Table: lattice parameter c and band gap of crystals of space group I4_1md that contain selenium

The table lists lattice parameter c and band gap for 8 crystals of space group I4_1md that contain selenium. All values were calculated with r2SCAN in the unnamed code. These results say nothing about whether each crystal can be made. Some of them exist only on paper.

```
crystal     c (Å)  band gap (eV)
LuAuSeS   12.4247            0.0
LuAgSeS   11.9867            1.3
In2Se3    11.9706            1.8
NaLuSeS   11.5792            2.3
LuCuSeS   11.3667            1.3
Ga2Se3    11.1061            2.3
Al2Se3    11.0691            3.1
Ga2TeSe2  10.8232            2.1
```

The largest lattice parameter c in the table belongs to LuAuSeS. The smallest belongs to Ga2TeSe2. Compare lattice parameter c and band gap. In most cases, the crystal with the larger lattice parameter c has the smaller band gap. In2Se3 and LuCuSeS are one exception. The lattice parameter c of In2Se3 is larger (11.9706 Å against 11.3667 Å). But its band gap is larger (1.8 eV against 1.3 eV). Now a series with one element going down a group: Al2Se3 11.0691 Å, Ga2Se3 11.1061 Å, In2Se3 11.9706 Å. The lattice parameter c rises at each step.